## Computed values: distance to the site's neighbours and maximum gap near the Fermi level of point defects in crystals that contain indium

Here we look at 8 point defects in crystals that contain indium. For each one, the table gives the distance to the site's neighbours and maximum gap near the Fermi level as calculated with PBEsol using VASP.

| crystal | crystal structure | defect | mean distance to neighbours (Å) | max. gap near the Fermi level (eV) |
|---|---|---|---|---|
| GaInO3 | R32 | 8.33% N | 2.0940 | 0.7 |
| Sc2InN3 | Immm | S-doped, cell of 30 atoms | 2.4799 | 1.1 |
| AlGa3In2N6 | Cm | Cd-doped, cell of 24 atoms | 2.1940 | 0.9 |
| ScInN2 | P3m1 | Sn-doped, cell of 36 atoms | 2.0916 | 0.6 |
| In5SbP4 | I-4m2 | 10% Mg | 2.5299 | 0.3 |
| Al3InN4 | P-43m | As-doped, cell of 32 atoms | 2.3229 | 1.1 |
| In2CdSe4 | P-42m | Au-doped, cell of 28 atoms | 2.5649 | 0.4 |
| InP | zinc blende | Ta-doped, cell of 32 atoms | 2.4220 | 0.9 |

Splitting the table into two groups helps. Those that contain nitrogen, 4 crystals in all, average 0.9 eV in maximum gap near the Fermi level, compared with 0.6 eV for the rest. Within this table, knowing the distance to the site's neighbours of a crystal does not help to predict its maximum gap near the Fermi level in any clear way.